Antimony-doped crystals: calculated change in volume per atom and substitution energy

The table below lists the change in volume per atom and substitution energy of 16 antimony-doped crystals, all calculated with MACE-MPA-0 in MACE.

```
crystal      crystal structure                      defect  change in volume (%)  substitution energy (eV)
Al4Bi2O9                  Pbam  Sb-doped, cell of 30 atoms                  -0.4                      -0.1
Si3Ge2Sn                  P3m1  Sb-doped, cell of 24 atoms                   0.1                       0.3
HfMoAs4                     Cm  Sb-doped, cell of 36 atoms                   0.9                       0.5
Si7Ge                   P2_1/m  Sb-doped, cell of 32 atoms                   1.7                       0.7
Sn3PbTe4                  Cmmm  Sb-doped, cell of 32 atoms                   0.0                       0.8
ZrTiSi4                   Amm2  Sb-doped, cell of 30 atoms                   2.1                       0.9
Pb5Se4S                   R-3m  Sb-doped, cell of 30 atoms                  -0.6                       0.9
SiGeSn2O8                 C2/m  Sb-doped, cell of 36 atoms                   0.5                       1.0
Cd5Hg2Te6Se               Imm2  Sb-doped, cell of 28 atoms                  -0.2                       1.0
Zr4Pt3RuSi4                 Pm  Sb-doped, cell of 24 atoms                   2.3                       1.3
MgCdTe2                   P3m1  Sb-doped, cell of 36 atoms                   0.3                       1.4
CuPtAsS2                Cmc2_1  Sb-doped, cell of 30 atoms                   3.1                       1.8
Ga4PN3                   P-43m  Sb-doped, cell of 32 atoms                   5.6                       1.8
Mg5ZnO6                   P2/m  Sb-doped, cell of 48 atoms                   3.9                       4.5
Nb2CN                     R-3m  Sb-doped, cell of 28 atoms                   2.2                       5.0
Mg3Zn2O5                  R-3m  Sb-doped, cell of 40 atoms                   4.6                       6.8
```

No crystal in the table exceeds Sb-doped Mg3Zn2O5 in substitution energy, which reaches 6.8 eV there, and none falls below Sb-doped Al4Bi2O9, at -0.1 eV. As a rule, though not a strict one, the crystals with a higher substitution energy are also those with a larger change in volume per atom. One exception is Sb-doped Cd5Hg2Te6Se compared with Sb-doped HfMoAs4. Although the substitution energy of Sb-doped Cd5Hg2Te6Se is higher, at 1.0 eV against 0.5 eV, its change in volume per atom of -0.2 % is smaller than the 0.9 % of Sb-doped HfMoAs4. Grouping by whether they contain magnesium, we find a mean substitution energy of 4.2 eV for the 3 that do and 1.2 eV for those that do not.

All defects here are neutral. Their energies are given for atoms exchanged with the pure elements.